## Computed band gap, density, volume per atom and formation energy for crystals that contain oxygen

Listed below are the band gap, density, volume per atom and formation energy of 9 crystals that contain oxygen. All values are calculated, with PBE as the method and GPAW as the program.

| crystal | structure | band gap (eV) | density (g/cm³) | volume per atom (Å³) | formation energy (eV/atom) |
|---|---|---|---|---|---|
| GeSnO2 | R-3m | 0.000 | 6.191 | 15.0 | -0.70 |
| Ba2ZnTeO6 | Fm-3m | 0.569 | 6.706 | 14.0 | -1.95 |
| BaTiSnPbO6 | Pm | 2.129 | 7.277 | 13.9 | -2.21 |
| BaSrZrTiO6 | Pm | 2.300 | 5.568 | 13.7 | -3.17 |
| CaTi2PbO6 | I4mm | 2.062 | 5.434 | 13.4 | -2.68 |
| HfTi2Pb3O9 | P-3m1 | 2.143 | 8.653 | 13.3 | -2.33 |
| SrRuO3 | cubic perovskite | 0.000 | 6.292 | 12.5 | -1.75 |
| MgZn2O3 | Imm2 | 1.432 | 4.578 | 12.3 | -1.81 |
| LiTaO3 | P4/mbm | 2.390 | 6.734 | 11.6 | -2.60 |

- For the 4 entries that contain titanium, the mean band gap amounts to 2.159 eV, as against 0.878 eV for the remainder.
- A higher formation energy is, for the most part, accompanied by a smaller band gap.
- The comparison of HfTi2Pb3O9 with CaTi2PbO6 runs against this tendency. Although the formation energy of HfTi2Pb3O9 is higher, at -2.33 eV/atom compared with -2.68 eV/atom, its band gap of 2.143 eV is larger than the 2.062 eV of CaTi2PbO6.